Change in volume per atom, distance to the site's neighbours and density of states near the Fermi level across a set of point defects in crystals that contain molybdenum

Using PBE calculations run in VASP 6.6.1, the change in volume per atom, distance to the site's neighbours and density of states near the Fermi level were determined for 9 point defects in crystals that contain molybdenum. The results are shown below.

| crystal | crystal structure | defect | change in volume (%) | mean distance to neighbours (Å) | DOS within 0.4 eV of the Fermi level (states/eV per atom) |
|---|---|---|---|---|---|
| HfTi2MoN4 | P3m1 | V-doped, cell of 32 atoms | −1.8 | 2.185 | 0.514 |
| TaMo | Cmmm | 25% Mn | −3.2 | 2.772 | 0.714 |
| NbMo2 | Fmmm | 8.33% Ta | 0.0 | 2.797 | 0.576 |
| MoB2 | P6_3/mmc | S-doped, cell of 48 atoms | 1.8 | 1.873 | 0.315 |
| W3Mo5 | Pmmm | 8.33% Nb | 0.3 | 2.763 | 0.562 |
| MoSiGe | I4mm | 20% Cu | −0.7 | 2.656 | 0.432 |
| VMoC | Cm | 25% Nb, +1% biaxial strain in the (11-20) plane | 1.7 | 2.133 | 0.498 |
| Ti3Al2MoN2 | P3m1 | O-doped, cell of 32 atoms | −0.1 | 2.122 | 0.524 |
| NbMoN2 | P6_3/mmc | Bi-doped, cell of 32 atoms | 3.3 | 2.503 | 0.324 |

- Of the crystals listed, NbMo2 with 8.33% Ta has the largest distance to the site's neighbours (2.797 Å), while the smallest distance to the site's neighbours belongs to S-doped MoB2 (1.873 Å).
- Sorting the crystals by density of states near the Fermi level reveals a general tendency for the distance to the site's neighbours to be larger where the density of states near the Fermi level is higher.
- A counterexample is provided by O-doped Ti3Al2MoN2, whose density of states near the Fermi level of 0.524 states/eV per atom is higher than the 0.432 states/eV per atom of MoSiGe with 20% Cu, while its distance to the site's neighbours of 2.122 Å is smaller than that of MoSiGe with 20% Cu, which is 2.656 Å.
- VMoC with 25% Nb and Bi-doped NbMoN2 also go against the tendency. Although the density of states near the Fermi level of VMoC with 25% Nb is higher (0.498 states/eV per atom compared with 0.324 states/eV per atom for Bi-doped NbMoN2), its distance to the site's neighbours of 2.133 Å is smaller than the 2.503 Å found for Bi-doped NbMoN2.